# Crystals that contain fluorine, maximum atomic spin moments

This table lists the maximum atomic spin moments of 7 crystals that contain fluorine, which I calculated with r2SCAN in VASP 6.6.1. The structures used here had already been relaxed with PBE+U. The column with the mean atomic mass comes from the formulas, not from the calculations.

```
crystal	structure	max. spin moment of an atom (μB)	mean atomic mass (u)
Cs2NiAgF6	R-3m	1.9	54.64
Cs4Co3NiF12	Im-3m	2.8	49.76
Cs2LiCrF6	P-3m1	2.9	43.87
NaMnInF6	P321	4.6	34.08
LiMn2Cu3F12	Cmmm	4.3	29.75
Cr3AsF12	Im-3m	2.9	28.68
MnCr2F12	I-42d	4.4	25.79
```

I find the largest maximum atomic spin moment for NaMnInF6 (4.6 μB) and the smallest maximum atomic spin moment for Cs2NiAgF6 (1.9 μB). The maximum atomic spin moment and the mean atomic mass tend to run against each other: where the maximum atomic spin moment is larger, the mean atomic mass is mostly lower. Against this tendency, the mean atomic mass of NaMnInF6 (34.08 u) is higher than that of Cr3AsF12 (28.68 u), although NaMnInF6 has a larger maximum atomic spin moment (4.6 μB against 2.9 μB).

These results do not establish that all of the crystals can be produced. Some of them have so far only been described on paper.